# Table of band gap and effective electron mass for crystals that contain nitrogen

The following table gives calculated band gap and effective electron mass for 19 crystals that contain nitrogen. The calculations used mBJ as implemented in VASP. All structures had been relaxed with r2SCAN prior to the calculations reported here. The mean atomic mass is not a calculated result but follows directly from the chemical formula.

| crystal | structure | mean atomic mass (u) | band gap (eV) | electron mass (mₑ) |
|---|---|---|---|---|
| LaHfNO2 | Pmma | 73 | 1.765 | 1.997 |
| LuScIn2N4 | P2/m | 63 | 2.656 | 0.387 |
| YHfNO2 | Pmma | 63 | 1.826 | 0.594 |
| Y2ScIn5N8 | Pm | 57 | 1.833 | 0.195 |
| YScIn2N4 | P2/m | 52 | 2.706 | 0.486 |
| ScGa2In3N6 | C2/m | 51 | 2.096 | 0.199 |
| Y6Sc4GaInN12 | C2/m | 44 | 1.432 | 0.419 |
| Y2ScGaN4 | R-3m | 44 | 1.516 | 0.424 |
| Y2AlN3 | Immm | 41 | 1.549 | 0.383 |
| YAlGa2N4 | I-4 | 39 | 3.259 | 0.320 |
| ScGa3N4 | Pm | 39 | 3.443 | 0.289 |
| MgSiGeSnN4 | Cm | 37 | 1.901 | 0.712 |
| Sc5InN6 | Cm | 35 | 2.109 | 0.717 |
| Zr3Si3N8 | C2 | 34 | 2.267 | 0.830 |
| Al3InN4 | Cm | 31 | 3.215 | 0.296 |
| Sc2AlN3 | Immm | 26 | 1.461 | 0.428 |
| Sc3Al3GaBN8 | Pm | 26 | 3.304 | 0.373 |
| Mg3BN3 | P4/mmm | 18 | 1.195 | 0.372 |
| Al2BN3 | P3m1 | 18 | 5.503 | 0.394 |

LaHfNO2 shows the largest effective electron mass in the table (1.997 mₑ), while Y2ScIn5N8 shows the smallest effective electron mass (0.195 mₑ). The table shows no clear relation between the band gap and the effective electron mass.